# Formation energy and density of states near the Fermi level of crystals of space group P4mm

Listed below are 9 crystals of space group P4mm together with their formation energy and density of states near the Fermi level, each obtained from a PBE calculation in VASP.

| crystal | formation energy (eV/atom) | DOS within 0.2 eV of the Fermi level (states/eV per atom) |
|---|---|---|
| Li3Zn3Cr2 | 0.214 | 0.5 |
| Cu2GeAsP | 0.146 | 0.4 |
| Cu2GeBiP | 0.128 | 0.3 |
| Cu2GeSbP | 0.127 | 0.3 |
| Zn4CdTe4Se | 0.003 | 0.4 |
| Mn2Fe2Ni5Pt | −0.029 | 1.0 |
| NaYInAg | −0.204 | 0.7 |
| SrNbRu2Si2 | −0.325 | 0.8 |
| NiBiO3 | −0.924 | 0.3 |

A mean density of states near the Fermi level of 0.3 states/eV per atom is found for the 3 crystals that contain germanium, and one of 0.6 states/eV per atom for those that do not. Within this set, knowing the formation energy of a crystal says little about its density of states near the Fermi level.